The mean nearest-neighbour distance and density of states near the Fermi level of crystals of three elements

For 8 crystals of three elements, the mean nearest-neighbour distance and density of states near the Fermi level were calculated with MS1, using VASP. The table collects the results.

```
crystal   structure  mean nearest-neighbour distance (Å)  DOS within 0.2 eV of the Fermi level (states/eV per atom)
TaPt6Mo       P-6m2                               2.7128                                                       0.53
Al2NiRu     Heusler                               2.5316                                                       0.38
TaNbRh6      P4/mmm                               2.7236                                                       0.40
Al2CuIr     Heusler                               2.5819                                                       0.35
SiSnAs2       I-42d                               2.5020                                                       0.09
Al3Rh2Ru     P4/mmm                               2.5616                                                       0.25
NbMoSi4        C2/m                               2.6296                                                       0.27
SiPbAs2       I-42d                               2.5231                                                       0.02
```

Crystals with a higher density of states near the Fermi level mostly have a larger mean nearest-neighbour distance as well. Al2NiRu and NbMoSi4 go against the tendency. With 0.38 states/eV per atom against 0.27 states/eV per atom, the density of states near the Fermi level of Al2NiRu is higher, while its mean nearest-neighbour distance, 2.5316 Å, is smaller than that of NbMoSi4, 2.6296 Å. The highest density of states near the Fermi level belongs to TaPt6Mo (0.53 states/eV per atom), the lowest density of states near the Fermi level to SiPbAs2 (0.02 states/eV per atom).